Mean nearest-neighbour distance and minimum direct gap of crystals that contain arsenic

Collected here are 15 crystals that contain arsenic together with their mean nearest-neighbour distance and minimum direct gap, as calculated in VASP with SCAN. The mean atomic mass needs no calculation of the crystal, since it follows from the formula alone. The calculations treat all candidates alike, but they do not show whether each can be made, and some of these crystals are purely hypothetical.

```
crystal	structure	mean atomic mass (u)	mean nearest-neighbour distance (Å)	minimum direct gap (eV)
NbPbAsO6	P312	52	1.94	1.5
Al2InAsP2	I-4m2	51	2.42	2.1
Ga3InAs4	P-4m2	78	2.48	0.4
Ga2BSbAs2	P3m1	70	2.29	0.9
Li3As	Fm-3m	24	2.63	3.3
Hf2InFe4As	R-3m	96	2.51	0.5
NaLi2As	Heusler	28	2.76	2.3
Ga2In2As3P	P3m1	78	2.48	0.3
GaIn4AsP4	Imm2	73	2.51	0.8
Al3Sb2As	I-4m2	67	2.58	1.2
MgAs2O6	P-42_1m	30	1.79	0.6
Na6SbAsO8	P23	29	1.98	3.2
Al2SbAs	Pmn2_1	63	2.51	1.1
CaNbAsO6	P312	34	1.92	2.9
AlAs	zinc blende	51	2.46	2.5
```

The largest minimum direct gap belongs to Li3As (3.3 eV) and the smallest to Ga2In2As3P (0.3 eV). The minimum direct gap and the mean atomic mass largely run against each other: a larger minimum direct gap usually comes with a lower mean atomic mass. NbPbAsO6 and MgAs2O6 provide a counterexample. The minimum direct gap of NbPbAsO6 is larger (1.5 eV against 0.6 eV), but the mean atomic mass of NbPbAsO6 is higher (52 u against 30 u). The same departure appears when CaNbAsO6 is set against NaLi2As, since CaNbAsO6 has the larger minimum direct gap of the two (2.9 eV versus 2.3 eV) while its mean atomic mass is higher, at 34 u as opposed to 28 u. If we separate the 4 crystals that contain gallium from the rest, their mean minimum direct gap is 0.6 eV, compared with 1.9 eV for the rest.